## Crystals that contain strontium: volume per atom and density

This table gives calculated values of the volume per atom and density for 11 crystals that contain strontium, with every calculation done in VASP 6.6.1 at the PBEsol level.

```json
[
  {"crystal": "BaSrSbCl", "structure": "P4/mmm", "volume per atom (Å³)": 35.7, "density (g/cm³)": 4.444},
  {"crystal": "BaSrCl4", "structure": "P4/mmm", "volume per atom (Å³)": 29.8, "density (g/cm³)": 3.409},
  {"crystal": "SrSn2P2", "structure": "P-3m1", "volume per atom (Å³)": 26.2, "density (g/cm³)": 4.914},
  {"crystal": "SrCa2PbO", "structure": "P4/mmm", "volume per atom (Å³)": 23.8, "density (g/cm³)": 5.453},
  {"crystal": "BaSrFe4P4", "structure": "Cmmm", "volume per atom (Å³)": 16.6, "density (g/cm³)": 5.717},
  {"crystal": "SrBiAsO6", "structure": "P312", "volume per atom (Å³)": 14.3, "density (g/cm³)": 6.042},
  {"crystal": "Sr2ZrNbO6", "structure": "Fm-3m", "volume per atom (Å³)": 13.5, "density (g/cm³)": 5.588},
  {"crystal": "Sr3Hf2NbO9", "structure": "P-3m1", "volume per atom (Å³)": 13.5, "density (g/cm³)": 7.036},
  {"crystal": "Ba2SrTi3O9", "structure": "P4mm", "volume per atom (Å³)": 12.5, "density (g/cm³)": 5.767},
  {"crystal": "Sr2GaSbO6", "structure": "I4/m", "volume per atom (Å³)": 12.2, "density (g/cm³)": 6.283},
  {"crystal": "Sr2Mn2O5", "structure": "P4/mmm", "volume per atom (Å³)": 12.2, "density (g/cm³)": 5.532}
]
```

The density ranges from 3.409 g/cm³ for BaSrCl4, which has the lowest density, up to 7.036 g/cm³ for Sr3Hf2NbO9, which has the highest density. In most cases, the crystals with a larger volume per atom are the ones whose density is lower, so the two properties tend to change in opposite directions. SrBiAsO6 does not follow this trend, however: its volume per atom is larger than that of Sr2Mn2O5 (14.3 Å³ against 12.2 Å³), yet its density, 6.042 g/cm³, is higher than the 5.532 g/cm³ of Sr2Mn2O5. Although SrBiAsO6 has the larger volume per atom, it is the denser of the two. This is because its atoms are heavier on average, at 51.95 u compared with 40.57 u for Sr2Mn2O5, and density is the mean atomic mass divided by the volume per atom. A mean density of 5.957 g/cm³ is found for the 7 crystals that contain oxygen, against 4.621 g/cm³ for all the others.